Results for crystals that contain oxygen: effective hole mass, effective electron mass and band gap

The table lists effective hole mass, effective electron mass and band gap for 6 crystals that contain oxygen, calculated with revTPSS in VASP 6.6.1. The geometries of the crystals come from an earlier relaxation with rev-vdW-DF2. The mean atomic mass is not a result of the calculations, but follows directly from the chemical formula.

\begin{tabular}{lrrrrr}
\hline
crystal & structure & hole mass (mₑ) & electron mass (mₑ) & mean atomic mass (u) & band gap (eV) \\
\hline
MgPbO2 & P4mm & 1.30 & 0.7 & 65.9 & 1.969 \\
MgPb3O4 & P4mm & 1.85 & 0.4 & 88.7 & 1.692 \\
MgSnO2 & P4mm & 0.93 & 0.6 & 43.8 & 1.497 \\
MgSn3O4 & P4mm & 0.89 & 0.5 & 55.6 & 1.103 \\
MgGe3O4 & P4mm & 1.22 & 0.4 & 38.3 & 1.014 \\
WMoO4 & P-6m2 & 0.50 & 0.6 & 57.3 & 0.420 \\
\hline
\end{tabular}

In effective hole mass, the table spans from WMoO4, at 0.50 mₑ, up to MgPb3O4, at 1.85 mₑ. As a rule, though not without exceptions, the effective hole mass is larger for crystals whose band gap is larger.

The comparison of MgPbO2 with MgPb3O4 runs against the tendency: the band gap of MgPbO2 is larger (1.969 eV against 1.692 eV), whereas its effective hole mass is smaller (1.30 mₑ against 1.85 mₑ). No consistent trend in effective hole mass appears in the series MgGe3O4 1.22 mₑ, MgSn3O4 0.89 mₑ, MgPb3O4 1.85 mₑ, although only one element changes, each time to the next member of its group.